## Computed maximum atomic spin moment and gap between filled and empty levels, point defects in crystals that contain phosphorus

Below are calculated values of maximum atomic spin moment and gap between filled and empty levels for 9 point defects in crystals that contain phosphorus. All calculations used HSEsol in VASP 6.6.1. Before these calculations, all structures had been relaxed with PBE.

```
crystal,crystal structure,defect,max. spin moment of an atom (μB),gap between filled and empty levels (eV)
Zn2PI,–,"S-doped, sheet, cell of 36 atoms",0.28,1.037
In4SbAs2P,Pmm2,"In vacancy (next to 2 As and 2 P), cell of 31 atoms",0.20,0.000
ScPO4,I4_1/amd,"Si-doped, cell of 36 atoms",0.20,0.515
In4As3P,P-43m,"Ge-doped, cell of 32 atoms",0.25,0.000
LiP5,Pna2_1,"P vacancy (site 1 of 5), cell of 23 atoms",0.28,0.644
Y3ZnTlP4,P-43m,"Pb-doped, cell of 36 atoms",0.05,0.000
AlP,zinc blende,"Al-on-P antisite, cell of 32 atoms",0.18,0.000
AlInAsP,R3m,"In vacancy, cell of 27 atoms",0.11,0.000
InP,wurtzite,"In-on-P antisite, cell of 36 atoms",0.32,0.322
```

Crystals with a larger gap between filled and empty levels mostly have a larger maximum atomic spin moment as well. The tendency does not hold for S-doped Zn2PI and the In-on-P antisite in InP. Although S-doped Zn2PI has the larger gap between filled and empty levels, 1.037 eV against 0.322 eV, its maximum atomic spin moment of 0.28 μB is smaller than the 0.32 μB of the In-on-P antisite in InP. The extremes of maximum atomic spin moment are 0.32 μB for the In-on-P antisite in InP and 0.05 μB for Pb-doped Y3ZnTlP4.